The calculations used MACE-MPA-0 as implemented in MACE 0.3.16. They were carried out for 8 crystals that contain oxygen. The table gives the resulting mean nearest-neighbour distance and density. The column of mean atomic mass was not calculated. It is derived from each formula.

```
crystal    structure  mean nearest-neighbour distance (Å)  mean atomic mass (u)  density (g/cm³)
Ca3SbPO8         R3m                               1.8511                    31              3.8
AlAgO2        Pna2_1                               1.9295                    42              5.2
HfTiVMoO8         P2                               1.9759                    42              5.3
Zn2CdO3           R3                               2.0323                    49              5.8
MgZrO3           R3c                               2.0613                    33              4.5
NiO        rock salt                               2.1246                    37              6.5
Sr2HfRuO6     P4/mmm                               2.1899                    55              6.8
LuY3O6            Cm                               2.2570                    54              6.6
```

No crystal in the table exceeds the density of Sr2HfRuO6, which is 6.8 g/cm³. None falls below that of Ca3SbPO8, which is 3.8 g/cm³. Where the mean atomic mass is higher, the density is mostly higher too. Compare AlAgO2 with NiO. AlAgO2 has the higher mean atomic mass of the two, 42 u against 37 u. Its density is still lower, 5.2 g/cm³ against 6.5 g/cm³. This pair is an exception. AlAgO2 is less dense than NiO, although its atoms are heavier. The reason is the space per atom. Each atom of AlAgO2 occupies 13.27 Å³. In NiO the value is 9.59 Å³.